## Computed density, minimum direct gap, formation energy and mean nearest-neighbour distance of crystals that contain indium

The table lists density, minimum direct gap, formation energy and mean nearest-neighbour distance for 11 crystals that contain indium. I calculated every value with r2SCAN, running VASP. Whether all of these crystals can be made is not something these calculations tell us. Some are known only on paper.

| crystal | density (g/cm³) | minimum direct gap (eV) | formation energy (eV/atom) | mean nearest-neighbour distance (Å) |
|---|---|---|---|---|
| InGe2SbTe5 (Cm) | 5.91 | 0.47 | -0.12 | 2.7884 |
| Sr2InPO6 (P4/mmm) | 5.64 | 2.49 | -2.36 | 2.0139 |
| InBN2 (Cm) | 5.62 | 0.44 | -0.30 | 1.6495 |
| Y2GaInN4 (P-42m) | 5.52 | 0.84 | -0.95 | 2.0945 |
| V2GaInO8 (P-1) | 5.48 | 2.26 | -2.29 | 1.8196 |
| In2Se2S (Cm) | 4.82 | 0.73 | -0.69 | 2.5394 |
| LiInTe2 (I-42d) | 4.70 | 1.92 | -0.79 | 2.7769 |
| ZnIn4P4S (R3m) | 4.58 | 0.99 | -0.46 | 2.4836 |
| In2B3P5 (Imm2) | 4.24 | 0.59 | -0.10 | 2.1104 |
| CsInCl2 (Cmcm) | 3.71 | 1.75 | -1.54 | 3.1409 |
| Cs3RbLi2In2Cl12 (R3m) | 3.44 | 3.99 | -1.94 | 2.7548 |

Cs3RbLi2In2Cl12 has the largest minimum direct gap in the table, at 3.99 eV, and InBN2 the smallest, at 0.44 eV. Crystals with a larger minimum direct gap mostly have a lower formation energy, though not in every case. In2B3P5 doesn't follow this. Its minimum direct gap is larger than that of InBN2 (0.59 eV against 0.44 eV), yet its formation energy, -0.10 eV/atom, is higher than the -0.30 eV/atom of InBN2.